## Calculated gap between filled and empty levels and change in volume per atom of germanium-doped crystals

This table lists 15 germanium-doped crystals together with their gap between filled and empty levels and change in volume per atom, each computed with GFN1-xTB as implemented in tblite 0.8.0.

```
crystal,crystal structure,defect,gap between filled and empty levels (eV),change in volume (%)
C,diamond,"Ge-doped, cell of 54 atoms",5.6,3.929
SiN2,Pa-3,"Ge-doped, cell of 24 atoms",3.5,1.828
SiC7,P-43m,"Ge-doped, cell of 32 atoms",3.3,5.717
Si3SnC4,P3m1,"Ge-doped, cell of 32 atoms",2.1,0.556
Si5SnC6,P3m1,"Ge-doped, cell of 48 atoms",2.0,0.380
Si4SnC5,R3m,"Ge-doped, cell of 30 atoms",1.9,0.584
Si5PbC6,Cm,"Ge-doped, cell of 24 atoms",1.7,0.574
Si5SnN8,Pm,"Ge-doped, cell of 28 atoms",1.7,1.366
Si,P6_3/mmc,"Ge-doped, −1.5% biaxial strain in the (0001) plane, cell of 36 atoms",0.1,0.171
B6P5N,Cm,"Ge-doped, cell of 48 atoms",0.0,3.119
BN,wurtzite,"Ge-doped, cell of 36 atoms",0.0,6.166
BAs,zinc blende,"Ge-doped, cell of 32 atoms",0.0,0.596
BP,Imm2,"Ge-doped, −1.2% biaxial strain in the (110) plane, cell of 32 atoms",0.0,0.727
B3As2P,Imm2,"Ge-doped, cell of 30 atoms",0.0,0.756
B3AsP2,Pmm2,"Ge-doped, cell of 24 atoms",0.0,5.542
```

The largest change in volume per atom in the table belongs to Ge-doped BN (6.166 %), and the smallest to Ge-doped Si (0.171 %). The data provide no clear evidence of a correlation between the change in volume per atom and the gap between filled and empty levels. A mean change in volume per atom of 0.722 % is obtained for the 4 crystals that contain tin, as opposed to 2.648 % for the rest of the set.